Calculated band gaps for crystals of space group R3

For 9 crystals of space group R3, the table gives the band gaps as calculated with PBEsol using VASP. Structural relaxation preceded these calculations and used PBE. No calculation is needed for the mean atomic mass, which the formula fixes. Band gaps calculated with PBEsol are usually smaller than measured ones.

```
crystal    mean atomic mass (u)  band gap (eV)
MgZnGe2O6                    33           2.64
TiRu2BiO6                    55           0.00
Co4SiGe3                     60           0.00
Y3ScO6                       41           4.49
FeRuBi2O6                    67           0.00
Al2SnPbO6                    48           1.24
MgZnSi2O6                    24           4.21
MgZnSn2O6                    42           1.76
Al3BiO6                      39           2.61
```

With one element replaced by the next in its group, the band gap drops each time: MgZnSi2O6 4.21 eV, MgZnGe2O6 2.64 eV, MgZnSn2O6 1.76 eV. A larger band gap mostly goes with a lower mean atomic mass. One exception is Y3ScO6. It has a larger band gap than MgZnGe2O6, 4.49 eV against 2.64 eV, but a higher mean atomic mass, 41 u against 33 u.